I have now computed band gap and effective hole mass for 6 crystals of space group I4/mmm with r2SCAN, running VASP, and the results are collected in the following table. Before these calculations, the structures had been relaxed with PBEsol. Mean atomic masses follow from the formulas alone. They are not output of the calculations.

```
crystal,band gap (eV),hole mass (mₑ),mean atomic mass (u)
Li2PtH4,2.158,1.26,30.43
Li3AsO4,1.931,1.37,19.97
Li2PdH4,1.533,1.32,17.76
Y2InN3,1.196,0.41,55.78
Pb3Te2S,0.454,0.13,151.48
Y2Sc3N5,0.376,0.36,38.27
```

I see a general tendency for a larger band gap to go with a larger effective hole mass. The trend does not hold for Li2PtH4 and Li3AsO4. Although the band gap of Li2PtH4 is larger (2.158 eV compared with 1.931 eV), its effective hole mass of 1.26 mₑ is smaller than the 1.37 mₑ of Li3AsO4. Averaged over the 3 crystals that contain lithium, the band gap is 1.874 eV. For the rest it is 0.675 eV. Among these results, Y2Sc3N5 has the smallest band gap (0.376 eV) and Li2PtH4 the largest band gap (2.158 eV).